**Poisson's ratio, density, electronic permittivity and bulk modulus in crystals that contain hafnium**

For 13 crystals that contain hafnium, the Poisson's ratio, density, electronic permittivity and bulk modulus given below were calculated with PBE using VASP 6.6.1.

```
crystal     structure  Poisson's ratio  density (g/cm³)  electronic relative permittivity  bulk modulus (GPa)
HfSiC2           P3m1            0.361              7.2                              11.6               167.6
HfGe2SnO8        C222            0.334              6.3                               4.2               159.2
Hf3Si3N8           R3            0.333              7.3                               6.5               155.4
CsRbHfF6         P3m1            0.311              4.8                               2.2                20.2
Hf2SiSnO8          P2            0.311              7.8                               4.5               195.9
ZrHfGe2O6      P4/mmm            0.311              6.1                               8.4               163.9
Hf2GeSnO8        Immm            0.285              7.8                               4.6               195.6
HfTl2As2S6        P-3            0.285              5.3                               8.0                27.1
KLaHf2O6        Fm-3m            0.261              7.4                               4.9               169.3
Ba2HfPbO6       Fm-3m            0.255              8.1                               5.2               130.3
HfAl2GeO6      P4/mmm            0.255              6.7                               6.9               200.6
Sr2HfGeO6       Fm-3m            0.249              6.9                               4.3               166.9
Ba2HfTiO6       Fm-3m            0.239              7.2                               5.5               160.8
```

Poisson's ratio and density are not clearly related in these crystals. Among these crystals the Poisson's ratio is highest for HfSiC2 (0.361) and lowest for Ba2HfTiO6 (0.239).